## Films with (001) faces: surface energy and mean nearest-neighbour distance

We calculated the surface energy and mean nearest-neighbour distance of 14 films with (001) faces with PET-OMAD-S, using UPET 0.3.1. The results are listed below.

\begin{tabular}{lrrrr}
\hline
crystal & crystal structure & film & surface energy (J/m²) & mean nearest-neighbour distance (Å) \\
\hline
WMo(001) & P2\_1/m & 20.5 Å & 3.6 & 2.66 \\
Ti2N(001) & rutile & 6.0 Å & 2.7 & 1.96 \\
Pt(001) & fcc & 7.9 Å & 2.1 & 2.72 \\
ZrSi2(001) & Fddd & 11.2 Å & 1.7 & 2.57 \\
TiGe2(001) & Fddd & 6.6 Å & 1.7 & 2.61 \\
In3Ru(001) & P4\_2/mnm & 10.9 Å & 1.4 & 2.65 \\
V2WGe6(001) & C222 & 13.3 Å & 1.4 & 2.54 \\
Ag2Au3(001) & Immm & 14.3 Å & 1.2 & 2.82 \\
TiTa2N3(001) & I4/mmm & 19.5 Å & 1.0 & 2.10 \\
NbS2(001) & rutile & 9.9 Å & 1.0 & 2.37 \\
Al2Cu(001) & C2/m & 4.5 Å & 0.8 & 2.59 \\
Mg(001) & fcc & 11.3 Å & 0.7 & 3.15 \\
AgAu2Sn(001) & Cmcm & 4.9 Å & 0.6 & 2.89 \\
NiO(001) & rock salt & 6.1 Å & 0.5 & 1.98 \\
\hline
\end{tabular}

Sorting the rows by surface energy leaves the mean nearest-neighbour distance without any recognisable pattern. The mean nearest-neighbour distance ranges from 1.96 Å for Ti2N(001) to 3.15 Å for Mg(001).